### Computed elastic constant C11 and Young's modulus: crystals that contain copper

The elastic constant C11 and Young's modulus shown here for 14 crystals that contain copper are calculated values. UPET was used, with PET-OMAD-S as the method.

```
crystal       structure  C11 (GPa)  Young's modulus (GPa)
ZrAlCu2         Heusler      160.7                  105.5
HfCuAgHgS4          I-4       83.7                   41.8
CuI         zinc blende       60.1                   41.3
Ti2CuAg            P4mm      167.6                  147.9
Zr2CuSe4         spinel      108.6                   49.6
TiInCu2         Heusler      148.5                  117.4
CuAu5Sn6          P-3m1      110.5                   70.3
CdCu4S5             R3m      105.1                   48.1
Cu2HgI4           P-42m       29.7                   24.2
Al4CuAu            I422      156.3                   88.1
Al3Cu            P4/mmm      144.9                  101.7
Sc2CuAgS4         I-42m       87.1                   34.8
ZnCu          CsCl type      125.8                   86.0
ZrZnCu2Se4          I-4       79.4                   41.8
```

For Ti2CuAg, an elastic constant C11 of 167.6 GPa is calculated, which is the highest in the table. The lowest elastic constant C11 is that of Cu2HgI4, 29.7 GPa. In general, the elastic constant C11 is higher where the Young's modulus is higher. ZrZnCu2Se4 and Sc2CuAgS4 go against this. Although the Young's modulus of ZrZnCu2Se4 (41.8 GPa) is higher than that of Sc2CuAgS4 (34.8 GPa), a lower elastic constant C11 is obtained for ZrZnCu2Se4: 79.4 GPa against 87.1 GPa. A mean elastic constant C11 of 154.0 GPa is found for the 3 crystals that contain aluminium, compared with 100.6 GPa for the rest.